We calculate the density of states near the Fermi level and Fermi velocity of 8 crystals that contain tin with SCAN in GPAW and collect the values in the table below. We take the crystal structures from an earlier relaxation with r2SCAN. Unlike the other columns, the mean atomic mass follows directly from the formula.

```
crystal,mean atomic mass (u),DOS within 0.2 eV of the Fermi level (states/eV per atom),mean Fermi velocity (×10⁵ m/s)
SiSn (CsCl type),73.40,0.50,15.4
SiSn (rock salt),73.40,0.50,13.2
Cu2AgSn (Heusler),88.42,0.21,12.8
SiSn (NiAs type),73.40,0.48,11.0
GeSn (Fmmm),95.67,0.37,9.3
SnC (WC type),65.36,0.45,8.2
CdSnTeSe (P4/mmm),109.42,0.19,7.4
SiSn (R-3m),73.40,0.19,4.5
```

- Crystals with a higher Fermi velocity mostly have a higher density of states near the Fermi level as well.
- Cu2AgSn breaks the pattern relative to SnC. Its Fermi velocity is higher (12.8 ×10⁵ m/s against 8.2 ×10⁵ m/s), and still its density of states near the Fermi level is lower (0.21 states/eV per atom against 0.45 states/eV per atom).
- The Fermi velocity peaks at 15.4 ×10⁵ m/s for SiSn (CsCl type) and bottoms out at 4.5 ×10⁵ m/s for SiSn (R-3m).